**Notes on crystals that contain tantalum: minimum direct gaps**

The following 13 crystals that contain tantalum were calculated with PBEsol. The program was PySCF. The table shows their minimum direct gaps. A prior relaxation with PBE provided the crystal structures. The mean atomic mass depends only on the formula. It is therefore not an outcome of the calculations.

| crystal | structure | minimum direct gap (eV) | mean atomic mass (u) |
|---|---|---|---|
| TaCu3Te4 | P-43m | 1.59 | 110.2 |
| KTaO3 | cubic perovskite | 2.76 | 53.6 |
| RbTaO3 | cubic perovskite | 2.49 | 62.9 |
| ScTaPb2O6 | Pmm2 | 2.62 | 73.6 |
| Ta2O5 | Cmmm | 2.77 | 63.1 |
| RbTaO3 | Amm2 | 3.05 | 62.9 |
| TaCu3S4 | P-43m | 2.32 | 62.5 |
| TaCu3Se4 | P-43m | 2.01 | 85.9 |
| LiTaO3 | R3c | 3.72 | 47.2 |
| LiTaO3 | R-3 | 4.45 | 47.2 |
| RbTaO3 | P4mm | 2.82 | 62.9 |
| LuTaO4 | P-4m2 | 2.59 | 70.0 |
| RbTaO3 | R3m | 3.15 | 62.9 |

An inverse trend is visible. Crystals with a larger minimum direct gap mostly show a lower mean atomic mass. Not every pair follows this. Ta2O5 has a minimum direct gap of 2.77 eV, and TaCu3S4 one of 2.32 eV. The mean atomic mass of Ta2O5 is higher, however, at 63.1 u compared with 62.5 u. Of the crystals listed, 10 contain oxygen. Their mean minimum direct gap is 3.04 eV. The mean for the remainder is 1.97 eV. A single element changes in the series TaCu3S4 2.32 eV, TaCu3Se4 2.01 eV, TaCu3Te4 1.59 eV, each time to the one below it. The minimum direct gap goes down each time.